Single layers that contain sulfur: minimum direct gap and mean nearest-neighbour distance

The table lists the minimum direct gap and mean nearest-neighbour distance of 10 single layers that contain sulfur. All values were calculated with LDA in SIESTA 5.4.2.

| crystal | minimum direct gap (eV) | mean nearest-neighbour distance (Å) |
|---|---|---|
| ScSbTe2S | 0.8 | 2.820 |
| SnBiSbS4 | 0.9 | 2.762 |
| Sn3TeSeS4 | 1.2 | 2.618 |
| ZrSn2S6 | 1.2 | 2.556 |
| HfSn2S6 | 1.4 | 2.547 |
| TiSn2S6 | 0.9 | 2.487 |
| W2TeS3 | 1.7 | 2.443 |
| GaIn3S4 | 2.2 | 2.439 |
| ScGaS3 | 1.2 | 2.331 |
| Cu2WS4 | 2.0 | 2.244 |

The largest minimum direct gap in the table belongs to GaIn3S4, with 2.2 eV. The smallest belongs to ScSbTe2S, with 0.8 eV. The table shows a tendency. A larger minimum direct gap usually comes with a smaller mean nearest-neighbour distance. Sn3TeSeS4 and TiSn2S6 go against this tendency. Sn3TeSeS4 has the larger minimum direct gap, 1.2 eV against 0.9 eV. Yet its mean nearest-neighbour distance is larger, 2.618 Å against 2.487 Å. The tendency also fails for HfSn2S6 relative to ScGaS3. Here HfSn2S6 is the crystal with the larger minimum direct gap, 1.4 eV as opposed to 1.2 eV. Its mean nearest-neighbour distance, however, is larger than that of ScGaS3, with 2.547 Å as opposed to 2.331 Å.